# The work function and mean nearest-neighbour distance of films that contain indium

The table below lists the work function and mean nearest-neighbour distance of 11 films that contain indium. All values were calculated with PBEsol using Quantum ESPRESSO 7.5.

```
crystal            crystal structure                     film  work function (eV)  mean nearest-neighbour distance (Å)
InBi(0001)                         –   8 Å, In at the surface               3.911                                2.938
In4Au(110)                      Ccce                    5.6 Å               4.164                                2.781
MgIn2Pd3(110)                      –  14 Å, Mg at the surface               4.365                                2.754
La5Al3In2Ge5(110)                  –   8 Å, In at the surface               3.695                                2.701
InCu2Ag2Sn(001)                    –  13 Å, In at the surface               4.366                                2.687
Li2InPd(110)                   F-43m                    4.5 Å               3.683                                2.641
In2SbN(110)                        –    9 Å, N at the surface               4.590                                2.369
InN(110)                           –   8 Å, In at the surface               4.545                                2.260
YSc2In3N6(100)                  C2/m                   14.7 Å               4.321                                2.202
Sc2AlIn3P2N4(010)                  –   10 Å, P at the surface               4.685                                2.138
AlIn4N5(110)                    C2/m                    9.1 Å               4.727                                2.100
```

The work function ranges from 3.683 eV for Li2InPd(110) to 4.727 eV for AlIn4N5(110). In general, a larger mean nearest-neighbour distance is accompanied by a smaller work function, although the relation is not strict. Comparison of In4Au(110) with Li2InPd(110) shows a departure from this pattern. The mean nearest-neighbour distance of In4Au(110) is larger (2.781 Å compared with 2.641 Å), whereas its work function is larger (4.164 eV compared with 3.683 eV). The mean work function is 4.574 eV among the 5 crystals that contain nitrogen and 4.031 eV among the remaining ones.